The following data cover 8 point defects in crystals that contain arsenic. Their distance to the site's neighbours, change in volume per atom and substitution energy were calculated with PBEsol, using CP2K.

| crystal | crystal structure | defect | mean distance to neighbours (Å) | change in volume (%) | substitution energy (eV) |
|---|---|---|---|---|---|
| In2AsN | R3m | O-doped, −2% biaxial strain in the (0001) plane, cell of 28 atoms | 2.32 | 0.109 | −2.148 |
| InAs | wurtzite | Ga-doped, cell of 36 atoms | 2.51 | −1.169 | −0.105 |
| Al2Ga2BiAs3 | Pm | P-doped, cell of 32 atoms | 2.43 | −0.824 | −0.099 |
| As3P | R-3m | Si-doped, cell of 32 atoms | 2.48 | −0.998 | 0.107 |
| PtAs2 | Pa-3 | Pd-doped, cell of 24 atoms | 2.51 | 0.137 | 0.542 |
| CaCuAs | P6_3/mmc | Te-doped, cell of 24 atoms | 2.55 | 2.777 | 0.599 |
| AlIn2AsP2 | P3m1 | Si-doped, cell of 24 atoms | 2.55 | −0.607 | 1.258 |
| ZrHfSbAs | P6_3mc | Ta-doped, cell of 32 atoms | 2.77 | −0.807 | 2.046 |

The largest distance to the site's neighbours in the table belongs to Ta-doped ZrHfSbAs, at 2.77 Å, and the smallest to O-doped In2AsN, at 2.32 Å. Crystals with a larger distance to the site's neighbours tend to have a higher substitution energy as well. Compare Ga-doped InAs with Si-doped As3P: the distance to the site's neighbours is 2.51 Å for Ga-doped InAs and 2.48 Å for Si-doped As3P, so larger for Ga-doped InAs, whereas the substitution energy of Ga-doped InAs, −0.105 eV, is lower than that of Si-doped As3P, 0.107 eV. All defects are taken to be neutral, with energies referred to exchange of atoms with the pure elements.